Results for crystals of space group I4/mmm, volume per atom and density

For 10 crystals of space group I4/mmm, I calculated volume per atom and density with PBE in the unnamed plane-wave code, and the table collects them.

| crystal | volume per atom (Å³) | density (g/cm³) |
|---|---|---|
| Bi | 31.8 | 10.93 |
| Co2Si | 10.8 | 7.51 |
| In2BiN2 | 23.3 | 6.65 |
| Cd4Se | 26.5 | 6.64 |
| Ba2Au | 41.6 | 6.28 |
| Zr2Ti3N5 | 10.7 | 6.12 |
| Sr3Os | 30.7 | 6.12 |
| MgNi2S3 | 14.7 | 4.47 |
| Al2BAs2 | 18.5 | 3.86 |
| BeBr3 | 28.6 | 3.61 |

The largest volume per atom in the table belongs to Ba2Au at 41.6 Å³, and the smallest to Zr2Ti3N5 at 10.7 Å³. In this table, density and volume per atom don't appear to be related in any clear way. The relation used throughout is simple: divide the mean atomic mass (in u) by the volume per atom (in Å³) and multiply by 1.6605 to get the density in g/cm³.